Point defects in crystals that contain arsenic compared by change in volume per atom and density of states near the Fermi level

The table lists the change in volume per atom and density of states near the Fermi level of 7 point defects in crystals that contain arsenic, calculated with PBEsol in VASP 6.6.1.

| crystal | crystal structure | defect | change in volume (%) | DOS within 0.4 eV of the Fermi level (states/eV per atom) |
|---|---|---|---|---|
| TiCu4As2P2 | P4/mmm | Ge-doped, cell of 36 atoms | 0.9 | 0.542 |
| SrFe2As2 | I4/mmm | 10% Sn | 0.7 | 0.699 |
| Nb2AsP | Imm2 | 11.1% Si | 0.3 | 0.304 |
| InAs | R-3m | 6.25% Sn, +0.8% biaxial strain in the (111) plane | 0.0 | 0.534 |
| Ga4SbAs2P | R3m | 12.5% Si | -0.6 | 0.086 |
| Pd2As | P-62m | 16.7% Ge | -0.7 | 0.476 |
| NaZn4As3 | R-3m | 25% Li | -2.5 | 0.291 |

Of all entries, SrFe2As2 with 10% Sn has the highest density of states near the Fermi level, at 0.699 states/eV per atom, and Ga4SbAs2P with 12.5% Si the lowest density of states near the Fermi level, at 0.086 states/eV per atom. Crystals with a higher density of states near the Fermi level mostly have a larger change in volume per atom as well. Compare SrFe2As2 with 10% Sn with Ge-doped TiCu4As2P2: the density of states near the Fermi level is 0.699 states/eV per atom for SrFe2As2 with 10% Sn and 0.542 states/eV per atom for Ge-doped TiCu4As2P2, while the change in volume per atom is 0.7 % and 0.9 %. So the crystal with the higher density of states near the Fermi level here has the smaller change in volume per atom.